For 14 crystals of three elements we calculated density of states near the Fermi level and maximum atomic spin moment with BLYP, using Quantum ESPRESSO 7.5, and collected the results in the table. These calculations start from structures that had already been relaxed with PBEsol.

```
crystal                    DOS within 0.2 eV of the Fermi level (states/eV per atom)  max. spin moment of an atom (μB)
MnNi6Pt (P4/mmm)                                                                 1.5                               3.1
MnPd6Pt (P4/mmm)                                                                 1.4                               3.8
ScMnCo (Imma)                                                                    0.9                               0.9
LaCrSi (P4/nmm)                                                                  0.9                               2.1
GaCo3Ge2 (P6/mmm)                                                                0.9                               0.2
LaMnSi (P4/nmm)                                                                  0.8                               1.8
Fe3CoB4 (Pm)                                                                     0.7                               1.2
Nb2VN3 (I4/mmm)                                                                  0.6                               0.7
Al2CoNi (P4/mmm)                                                                 0.6                               0.4
MnGa2Ru (P4/mmm)                                                                 0.6                               2.5
Fe2MoB4 (Immm)                                                                   0.5                               0.7
MnGa2Ir (P4/mmm)                                                                 0.4                               2.4
FePbO3 (cubic perovskite)                                                        0.3                               2.6
BaFeO3 (cubic perovskite)                                                        0.2                               2.7
```

Sorting the crystals by density of states near the Fermi level leaves the maximum atomic spin moments without a clear trend. Of all entries, MnNi6Pt has the highest density of states near the Fermi level (1.5 states/eV per atom) and BaFeO3 the lowest density of states near the Fermi level (0.2 states/eV per atom). The 4 crystals that contain iron have a mean density of states near the Fermi level of 0.4 states/eV per atom. The others average 0.9 states/eV per atom.